Computed volume per atom and Debye temperature for crystals of space group P2_1

The following table gives calculated volume per atom and Debye temperature for 8 crystals of space group P2_1. The calculations used MACE-MPA-0 and were carried out in MACE.

| crystal | volume per atom (Å³) | elastic Debye temperature (K) |
|---|---|---|
| TiNbNO3 | 10.66 | 562.35 |
| ScNbO4 | 11.33 | 594.33 |
| LuTaO4 | 11.83 | 443.85 |
| CoPtSi2 | 12.65 | 300.14 |
| Mg2AlInP2O10 | 13.70 | 424.46 |
| ZrHfTeSO2 | 16.77 | 255.10 |
| RhIrSb2Se2 | 20.38 | 327.51 |
| Ge4SnPb | 27.93 | 217.26 |

The table shows an inverse tendency between Debye temperature and volume per atom. A higher Debye temperature mostly comes with a smaller volume per atom. When ScNbO4 and TiNbNO3 are compared, the tendency is reversed: ScNbO4 has the higher Debye temperature, 594.33 K against 562.35 K, yet its volume per atom is larger, 11.33 Å³ against 10.66 Å³. The largest volume per atom in the table belongs to Ge4SnPb, and the smallest volume per atom belongs to TiNbNO3.